## Minimum direct gap and interlayer binding energy for sheets that contain selenium

Calculations with rev-vdW-DF2 in Quantum ESPRESSO 7.5 gave the minimum direct gap and interlayer binding energy shown here. The table contains 11 sheets that contain selenium.

| crystal | form | minimum direct gap (eV) | binding energy of the two layers (J/m²) |
|---|---|---|---|
| MoSeS | turned 180°, S over a hollow | 1.007 | 0.326 |
| GeSe | parallel, Ge over Se | 1.853 | 0.153 |
| MoTeSe | turned 180°, Te over a hollow | 0.748 | 0.309 |
| Bi2Te2Se | parallel, Te over Bi | 0.666 | 0.263 |
| WSe2 | parallel, Se over Se | 1.612 | 0.212 |
| WTeSe | turned 180°, Te over a hollow | 0.846 | 0.311 |
| MoSe2 | turned 180°, Se over a hollow | 1.488 | 0.309 |
| SnSeS | turned 180°, Se over S | 1.016 | 0.157 |
| In2SeS | parallel, S over a hollow | 1.091 | 0.247 |
| HfSeS | turned 180°, Se over S | 1.523 | 0.196 |
| GaSe | parallel, Se over Se | 1.600 | 0.159 |

The interlayer binding energy ranges from 0.153 J/m² for GeSe to 0.326 J/m² for MoSeS. As a rule, a larger minimum direct gap comes with a lower interlayer binding energy. The trend is clear but not strict. Against the trend, the interlayer binding energy of MoSeS is higher than that of Bi2Te2Se, at 0.326 J/m² against 0.263 J/m². This holds although the minimum direct gap of MoSeS is larger, at 1.007 eV against 0.666 eV. The comparison of WSe2 with SnSeS gives another counterexample. For minimum direct gap, the values are 1.612 eV for WSe2 and 1.016 eV for SnSeS, so the minimum direct gap of WSe2 is larger. For interlayer binding energy, the values are 0.212 J/m² for WSe2 and 0.157 J/m² for SnSeS, so the interlayer binding energy of WSe2 is higher.